## The distance to the site's neighbours and change in volume per atom of point defects in crystals that contain tin

In the following table you will find 14 point defects in crystals that contain tin together with their distance to the site's neighbours and change in volume per atom. All of these numbers were calculated with LDA in CP2K 2026.2.

| crystal | crystal structure | defect | mean distance to neighbours (Å) | change in volume (%) |
|---|---|---|---|---|
| In2SnBi2 | C2/m | Cd-doped, cell of 30 atoms | 2.947 | -0.369 |
| Si3Ge3Sn2C2 | R3m | Sb-doped, cell of 30 atoms | 2.197 | 0.566 |
| SnSe | I4/mmm | 12.5% Al, +0.75% biaxial strain in the (001) plane | 2.896 | -1.276 |
| Si3Ge5Sn3C | P3m1 | 6.67% Al | 2.458 | 0.550 |
| Cd2Sn2Sb3P | C2 | 25% Bi | 2.970 | 0.999 |
| Si7GeSn2 | Cm | 3.57% B | 2.144 | -2.279 |
| Ge3Sn3N8 | Pm | 6.25% C | 1.991 | 1.329 |
| SnBiSbTe4 | R3m | Zr-doped, cell of 28 atoms | 2.916 | -0.620 |
| Si4Ge3Sn | Pmm2 | 12.5% P, +4.5% biaxial strain in the (010) plane | 2.507 | -0.092 |
| Si3Ge3Sn2 | P3m1 | 16.7% As | 2.441 | 1.554 |
| Si2Ge3Sn | P3m1 | Al-doped, cell of 24 atoms | 2.433 | 0.669 |
| GeSn | P3m1 | 25% In, +1% biaxial strain in the (0001) plane | 2.764 | 1.758 |
| Si3Ge3SnC | Pm | 16.7% As | 2.470 | 0.419 |
| Si6SnC | P-42m | B-doped, cell of 32 atoms | 1.721 | -2.762 |

Knowing the distance to the site's neighbours of a crystal in this table tells me little about its change in volume per atom. Of the crystals in the table, 8 contain silicon. Their mean distance to the site's neighbours is 2.296 Å, while the others average 2.747 Å. I find the largest distance to the site's neighbours for Cd2Sn2Sb3P with 25% Bi, 2.970 Å, and the smallest for B-doped Si6SnC, 1.721 Å.